# Calculated band gap, effective hole mass, effective electron mass and mean nearest-neighbour distance of crystals that contain gallium

The following table summarises calculated band gap, effective hole mass, effective electron mass and mean nearest-neighbour distance for 6 crystals that contain gallium, obtained with OFR2 in VASP.

| crystal | band gap (eV) | hole mass (mₑ) | electron mass (mₑ) | mean nearest-neighbour distance (Å) |
|---|---|---|---|---|
| AlGaAg2O4 (P-6m2) | 1.1 | 1.21 | 0.438 | 1.99 |
| Na2AlGaS4 (I-4) | 3.3 | 0.74 | 0.307 | 2.38 |
| Ga3BP2N2 (P-4m2) | 0.3 | 0.24 | 0.142 | 1.99 |
| AlGaAu2S4 (I-4) | 0.5 | 0.32 | 0.113 | 2.32 |
| Al2GaCd3As3Se3 (Cm) | 1.1 | 0.20 | 0.086 | 2.48 |
| GaCd2AgSe4 (I-42m) | 0.6 | 0.21 | 0.073 | 2.49 |

On the whole, the mean nearest-neighbour distance runs against the effective electron mass, with crystals of larger effective electron mass mostly showing a smaller mean nearest-neighbour distance. Comparing Na2AlGaS4 with Ga3BP2N2 shows a departure from the tendency: Na2AlGaS4 has the larger effective electron mass (0.307 mₑ versus 0.142 mₑ) but the larger mean nearest-neighbour distance (2.38 Å versus 1.99 Å).